Films that contain phosphorus, calculated band gap, ionisation energy and electron affinity

For 9 films that contain phosphorus, the band gap, ionisation energy and electron affinity were calculated with r2SCAN. The calculations were run in VASP 6.6.1, and the results are collected in the table. All structures had been relaxed beforehand, with LDA.

| crystal | crystal structure | film | band gap (eV) | ionisation energy (eV) | electron affinity (eV) |
|---|---|---|---|---|---|
| NaSnP(11-20) | P6_3mc | 7.7 Å | 1.31 | 3.8 | 2.511 |
| Ba2PCl(11-20) | R-3m | 11.4 Å | 1.01 | 3.0 | 1.998 |
| AlGa4As3P2(11-20) | R3m | 5.9 Å | 0.48 | 5.4 | 4.932 |
| Al2AsP(11-20) | P3m1 | 7.8 Å | 2.10 | 6.0 | 3.849 |
| Ga2In2As3P(11-20) | R3m | 10.2 Å | 1.06 | 5.2 | 4.105 |
| Al3As2P(100) | I-4m2 | 5.9 Å | 0.57 | 5.7 | 5.095 |
| AlInAsP(11-20) | R3m | 10.1 Å | 1.13 | 5.4 | 4.279 |
| In3AsP2(11-20) | P3m1 | 8.3 Å | 1.52 | 5.3 | 3.810 |
| In3SbAsP(100) | Imm2 | 8.6 Å | 1.02 | 4.9 | 3.849 |

When the crystals are compared by ionisation energy, those with the higher values are mostly found to have a larger electron affinity too. An exception is found for Al2AsP(11-20) and AlGa4As3P2(11-20): the ionisation energy of Al2AsP(11-20) is higher (6.0 eV against 5.4 eV), yet its electron affinity is smaller (3.849 eV against 4.932 eV). A mean electron affinity of 4.539 eV is found for the 4 crystals that contain aluminium, compared with 3.255 eV for the rest.